The table below gives calculated values of the density of states near the Fermi level, work function, mean nearest-neighbour distance and surface energy for 7 films that contain nitrogen. All calculations used r2SCAN+rVV10 as implemented in the unnamed plane-wave code.

```
crystal        crystal structure    film  DOS within 0.2 eV of the Fermi level (states/eV per atom)  work function (eV)  mean nearest-neighbour distance (Å)  surface energy (J/m²)
V8N(100)                P4_2/mnm   8.6 Å                                                      1.004                4.86                                 2.20                  3.196
RuWN(100)                 P4/nmm   7.0 Å                                                      0.613                4.66                                 2.18                  3.217
NbN(10-10)             NiAs type   5.2 Å                                                      0.688                3.70                                 2.13                  2.691
WMoN2(11-20)                P3m1   4.4 Å                                                      0.382                3.65                                 1.96                  1.712
MgSc2N(10-10)           P6_3/mmc  13.9 Å                                                      0.876                3.31                                 2.41                  1.621
ZrTi5N6(100)                C2/m  19.2 Å                                                      0.430                2.90                                 2.09                  2.070
ZrHfTiN3(010)               Imm2   6.7 Å                                                      0.325                2.40                                 2.15                  1.815
```

Among the crystals listed, the largest work function is found for V8N(100), at 4.86 eV, while ZrHfTiN3(010) has the smallest, at 2.40 eV. A larger work function is, for most entries, accompanied by a higher surface energy. One departure from this trend involves WMoN2(11-20) and ZrTi5N6(100): although the work function of WMoN2(11-20) is larger (3.65 eV versus 2.90 eV), its surface energy, 1.712 J/m², is lower than that of ZrTi5N6(100), 2.070 J/m². Likewise, MgSc2N(10-10) shows a larger work function than ZrHfTiN3(010) (3.31 eV and 2.40 eV, respectively) but a surface energy that is lower (1.621 J/m² against 1.815 J/m²). NbN(10-10) and WMoN2(11-20) have nearly the same work function (3.70 eV and 3.65 eV) but clearly different surface energies (2.691 J/m² and 1.712 J/m²).